## Calculated formation energy, Poisson's ratio and elastic constant C13 for crystals of space group R-3m

This table contains calculated values of the formation energy, Poisson's ratio and elastic constant C13 for 8 crystals of space group R-3m. The calculations were made with PBEsol in VASP.

\begin{tabular}{lrrr}
\hline
crystal & formation energy (eV/atom) & Poisson's ratio & C13 (GPa) \\
\hline
K4BeSb2 & -0.32 & 0.329 & 5.89 \\
CdPbTe2 & -0.31 & 0.323 & 39.82 \\
Li2GaNi3 & -0.20 & 0.283 & 64.65 \\
Y2ScInN4 & -1.40 & 0.250 & 94.95 \\
LiBiTe2 & -0.52 & 0.248 & 21.66 \\
ZrPbN2 & -0.73 & 0.246 & 82.64 \\
CsLuS2 & -1.84 & 0.241 & 26.80 \\
LiScS2 & -1.83 & 0.226 & 27.71 \\
\hline
\end{tabular}

A formation energy of -0.20 eV/atom is calculated for Li2GaNi3, the highest value in the table. The lowest, -1.84 eV/atom, belongs to CsLuS2. Where the formation energy is higher, the Poisson's ratio is usually higher too. This does not hold for Li2GaNi3 and K4BeSb2. The formation energy of Li2GaNi3 is higher, -0.20 eV/atom against -0.32 eV/atom, while its Poisson's ratio is lower, 0.283 against 0.329.